# The mean nearest-neighbour distance, minimum direct gap and effective hole mass of crystals that contain arsenic

For this part of the work we calculated the mean nearest-neighbour distance, minimum direct gap and effective hole mass of 7 crystals that contain arsenic, using r2SCAN as implemented in the unnamed code, and the results are collected in the table below.

```
crystal     structure  mean nearest-neighbour distance (Å)  minimum direct gap (eV)  hole mass (mₑ)
Al4Sb3As        P-43m                                2.570                    1.310           0.208
Ga7As6P            R3                                2.421                    1.155           0.137
Al3B2AsP4         R3m                                2.169                    1.006           0.363
Ba2ZnAsN       P2_1/m                                2.356                    0.973           0.315
AlGa2SbAs2         Pm                                2.485                    0.626           0.137
CuSiAsS           R3m                                2.219                    0.621           0.381
Ga4SbAs2P          Cm                                2.429                    0.379           0.116
```

The largest mean nearest-neighbour distance in the table belongs to Al4Sb3As (2.570 Å), and the smallest to Al3B2AsP4 (2.169 Å). On the whole, crystals with a larger effective hole mass tend to have a smaller mean nearest-neighbour distance, although the trend is not without exceptions. The comparison between Al4Sb3As and Ga4SbAs2P runs the other way. Although the effective hole mass of Al4Sb3As is larger, at 0.208 mₑ against 0.116 mₑ, its mean nearest-neighbour distance is larger, at 2.570 Å against 2.429 Å.